Table of lattice parameter a and minimum direct gap for crystals of space group P3m1 that contain sulfur

The table lists lattice parameter a and minimum direct gap for 9 crystals of space group P3m1 that contain sulfur, calculated at the PBEsol level with VASP.

| crystal | a (Å) | minimum direct gap (eV) |
|---|---|---|
| Mg5HgSe2S4 | 4.12 | 1.2 |
| ZnBeHgS3 | 3.75 | 0.9 |
| Cd5PbSe3S3 | 4.25 | 0.9 |
| CuAsS2 | 3.67 | 0.8 |
| Zn3Pb3Se5S | 4.04 | 0.7 |
| BeCd5Se3S3 | 4.09 | 0.7 |
| MgCdHgS3 | 4.10 | 0.7 |
| MgCdTeS | 4.32 | 0.6 |
| Zn3CdTeS3 | 3.99 | 0.1 |

MgCdTeS has the largest lattice parameter a in the table (4.32 Å), and CuAsS2 has the smallest lattice parameter a (3.67 Å). In this set, lattice parameters a and minimum direct gaps vary without any clear connection. Calculations of this kind do not show whether all of these crystals can be made. Some of them exist only on paper.